We calculated the density and volume per atom of 10 crystals that contain nitrogen with MS-PBEl, using VASP 6.6.1. The values are collected below. These calculations say nothing about whether each crystal can be made. Some of them have never been more than hypothetical.

```
crystal       structure  density (g/cm³)  volume per atom (Å³)
TiN           rock salt              5.4                 9.593
ZrTiCN              R3m              6.1                11.271
InN         zinc blende              6.7                15.949
Zr5HfAl2N2         Amm2              6.8                17.401
ZrNbN2            P-6m2              7.8                11.295
Nb6CN2            P-31m              8.1                13.587
ZrHf2AlN         Cmc2_1              9.6                16.915
ZrHfN2            P-6m2             10.5                11.803
RuWN2              P3m1             11.4                11.350
Ta2NbCN2             Pm             11.7                11.665
```

Across the table the volume per atom ranges from 9.593 Å³ for TiN to 17.401 Å³ for Zr5HfAl2N2. The volume per atom and the density show no clear relation in this table.

Density is the mean atomic mass divided by the volume per atom. With mass in u and volume in Å³, multiplying by 1.6605 gives g/cm³. Close in volume per atom (11.271 Å³ against 11.350 Å³), ZrTiCN and RuWN2 still differ clearly in density (6.1 g/cm³ against 11.4 g/cm³). Averaged over the 3 crystals that contain hafnium, the volume per atom is 15.373 Å³. For the rest it is 12.101 Å³.